We ran PBEsol calculations in VASP 6.6.1 on 10 crystals of space group P6_3/mmc, and what you see in the table are the resulting density, mean nearest-neighbour distance and net spin moment per atom. Keep in mind that the mean atomic mass comes from the formula, not from the calculations.

```
crystal   density (g/cm³)  mean nearest-neighbour distance (Å)  mean atomic mass (u)  net moment per atom (μB)
MnGaNi                8.4                               2.4130                 61.12                     1.049
LiTi2                 3.6                               2.6327                 34.22                     0.394
RbVBr3                4.2                               2.8082                 75.22                     0.600
Fe3Mo                 9.8                               2.4570                 65.87                     0.270
FeGe                  6.3                               2.3215                 64.24                     0.905
Nb2Co3Ru              9.9                               2.4803                 77.28                     0.184
BaMnO3                5.9                               2.0890                 48.05                     0.597
NdCdAu               11.1                               2.9591                151.21                     1.203
MnInO3                6.3                               1.9751                 43.55                     0.740
ScFe2                 6.5                               2.5434                 52.22                     0.805
```

If you try to match density against net spin moment per atom, nothing systematic comes out here. The net spin moment per atom spans from 0.184 μB for Nb2Co3Ru up to 1.203 μB for NdCdAu.